Please find below the ionisation energy and mean nearest-neighbour distance of 14 films with (100) faces that contain phosphorus, which I calculated with PBEsol in VASP 6.6.1.

| crystal | crystal structure | film | ionisation energy (eV) | mean nearest-neighbour distance (Å) |
|---|---|---|---|---|
| AlB2PN2(100) | Imm2 | 6.7 Å | 4.187 | 1.66 |
| Ga2In3P5(100) | C2 | 9.0 Å | 4.667 | 2.42 |
| In5AsP2N2(100) | I-4m2 | 5.9 Å | 4.740 | 2.31 |
| Ga2AsP(100) | P-4m2 | 5.9 Å | 5.104 | 2.38 |
| Ga3As2P(100) | Pmn2_1 | 5.9 Å | 5.138 | 2.39 |
| Al3Sb2P(100) | Imm2 | 8.4 Å | 5.166 | 2.45 |
| InBAsP(100) | Pmn2_1 | 7.4 Å | 5.226 | 2.11 |
| AlGa2P3(100) | I-4m2 | 7.7 Å | 5.496 | 2.33 |
| Al2Ga2P3Cl3(100) | C2 | 10.2 Å | 5.513 | 2.34 |
| Al2InP3(100) | Imm2 | 5.9 Å | 5.539 | 2.37 |
| AlInAsP(100) | Pmn2_1 | 4.1 Å | 5.568 | 2.39 |
| Al3In2P5(100) | Imm2 | 8.0 Å | 5.598 | 2.38 |
| GaAlP2(100) | Pmn2_1 | 3.8 Å | 5.911 | 2.29 |
| NbPO5(100) | P4/nmm | 6.5 Å | 8.065 | 1.61 |

In this table, the mean nearest-neighbour distance and the ionisation energy do not appear to be related in any clear way. Of the crystals in the table, NbPO5(100) has the highest ionisation energy, at 8.065 eV, and AlB2PN2(100) has the lowest ionisation energy, at 4.187 eV.